This table contains 8 crystals that contain carbon together with their density, Young's modulus, elastic constant C12 and longitudinal speed of sound, each calculated with PET-MAD-S 1.6 as implemented in UPET.

\begin{tabular}{lrrrrr}
\hline
crystal & structure & density (g/cm³) & Young's modulus (GPa) & C12 (GPa) & longitudinal speed of sound (km/s) \\
\hline
InC & rock salt & 7.68 & 159.0 & 88 & 5.4 \\
Ta2NbW2C5 & R-3m & 13.52 & 365.9 & 168 & 5.9 \\
SiPbC2 & I-42d & 7.75 & 251.0 & 104 & 6.1 \\
Hf2TaSi3C6 & P3m1 & 7.51 & 229.3 & 99 & 6.4 \\
MoGeC2 & R3m & 6.42 & 223.6 & 85 & 6.8 \\
ZrNbCN & P3m1 & 7.46 & 405.3 & 148 & 8.0 \\
TiSi2C3 & P6\_3mc & 3.45 & 301.4 & 105 & 10.1 \\
Si4GeC5 & P3m1 & 3.81 & 399.0 & 102 & 10.6 \\
\hline
\end{tabular}

With 13.52 g/cm³, the density of Ta2NbW2C5 is the highest in the set. With 3.45 g/cm³, that of TiSi2C3 is the lowest. In general, the density is lower where the longitudinal speed of sound is higher.

One deviation concerns Ta2NbW2C5 and InC: with 5.9 km/s against 5.4 km/s, Ta2NbW2C5 has the higher longitudinal speed of sound, yet its density, 13.52 g/cm³, is higher than the 7.68 g/cm³ of InC. The mean density is 5.63 g/cm³ over the 4 entries that contain silicon and 8.77 g/cm³ over all other entries.